### Mean nearest-neighbour distance and density of crystals of space group P4/mmm: Calculated Values

This table covers 7 crystals of space group P4/mmm. Their mean nearest-neighbour distance and density come from PBEsol calculations run in GPAW.

```
crystal     mean nearest-neighbour distance (Å)  density (g/cm³)
In2AsP                                    2.763              6.5
CsAgGe2Cl6                                2.736              3.7
Al6RhIr5                                  2.586             12.7
Rb2CuBiF6                                 2.349              4.9
CoRuSi4                                   2.322              5.5
Mg2ZnSnO4                                 2.260              5.3
AgAu2N                                    2.125             11.1
```

In this table, the mean nearest-neighbour distance and the density show no clear relation.